The band gaps of crystals that contain fluorine

We look at the band gaps of 15 crystals that contain fluorine. The numbers are calculated, not measured. The method is PBE+D3(BJ), and the program is GPAW. Before these calculations, all structures had been relaxed with PBEsol. The mean atomic mass follows from the formula, not from the calculations.

| crystal | structure | mean atomic mass (u) | band gap (eV) |
|---|---|---|---|
| LiAg2F6 | P321 | 37.4 | 0.0 |
| MgZnAsF | P3m1 | 45.9 | 0.5 |
| Ca2NF | P-3m1 | 28.3 | 1.7 |
| LiAgSb2F12 | R-3m | 36.6 | 1.8 |
| K2BiSbF12 | Cmmm | 39.8 | 3.3 |
| KBe2BO3F2 | R32 | 17.1 | 6.3 |
| KF | rock salt | 29.0 | 6.3 |
| LiBe2BO3F2 | R32 | 13.5 | 6.3 |
| NaF | rock salt | 21.0 | 6.4 |
| BaCa2F6 | P-3m1 | 36.8 | 6.8 |
| Na5Li3F8 | I4/mmm | 18.0 | 6.9 |
| K2SiF6 | Fm-3m | 24.5 | 7.6 |
| AlF3 | R-3c | 21.0 | 7.8 |
| CaLiAlF6 | P-31c | 20.9 | 7.9 |
| LiF | rock salt | 13.0 | 9.2 |

Of all crystals in the table, LiF has the largest band gap, at 9.2 eV. The smallest band gap belongs to LiAg2F6, at 0.0 eV. The mean atomic mass and the band gap tend to move in opposite directions. A higher mean atomic mass mostly comes with a smaller band gap. K2SiF6 and KBe2BO3F2 do not fit the tendency. K2SiF6 has a higher mean atomic mass (24.5 u, against 17.1 u for KBe2BO3F2). Its band gap is larger all the same (7.6 eV, against 6.3 eV). In LiF 9.2 eV, NaF 6.4 eV, KF 6.3 eV, one element moves down its group. At each step the band gap decreases.

The calculations treat all these crystals alike. They do not reveal whether each can be made. Some exist only on paper.